**The mean nearest-neighbour distance, Young's modulus and Poisson's ratio of crystals that contain antimony**

Using PBEsol+D3(BJ) in SIESTA, we calculated the mean nearest-neighbour distance, Young's modulus and Poisson's ratio of 6 crystals that contain antimony, and the results are collected in the table below. Unlike the other columns, the mean atomic mass was not calculated but simply read off the chemical formula.

\begin{tabular}{lrrrr}
\hline
crystal & mean atomic mass (u) & mean nearest-neighbour distance (Å) & Young's modulus (GPa) & Poisson's ratio \\
\hline
BaSrAgSbO6 (I-4) & 55 & 2.138 & 114.2 & 0.351 \\
Ba2AgSbO6 (I4/m) & 60 & 2.154 & 104.6 & 0.357 \\
SrBiSbO6 (P312) & 57 & 2.102 & 101.7 & 0.308 \\
GaSb (zinc blende) & 96 & 2.635 & 81.4 & 0.258 \\
AlSb (zinc blende) & 74 & 2.653 & 75.5 & 0.283 \\
InSb (zinc blende) & 118 & 2.806 & 55.7 & 0.300 \\
\hline
\end{tabular}

No crystal in the table has a Young's modulus above that of BaSrAgSbO6, which comes to 114.2 GPa, and none falls below that of InSb, at 55.7 GPa. On the whole, crystals with a higher mean atomic mass have a lower Young's modulus, though the rule is not strict.

The comparison of Ba2AgSbO6 with SrBiSbO6 goes against the trend. With 60 u to 57 u, Ba2AgSbO6 has the higher mean atomic mass, but with 104.6 GPa to 101.7 GPa, its Young's modulus is the higher of the two. No single direction emerges for the Young's modulus in AlSb 75.5 GPa, GaSb 81.4 GPa, InSb 55.7 GPa, even though only one element changes down a group. Those 3 crystals that contain oxygen come out at 106.8 GPa for the mean Young's modulus, and the remaining crystals at 70.9 GPa.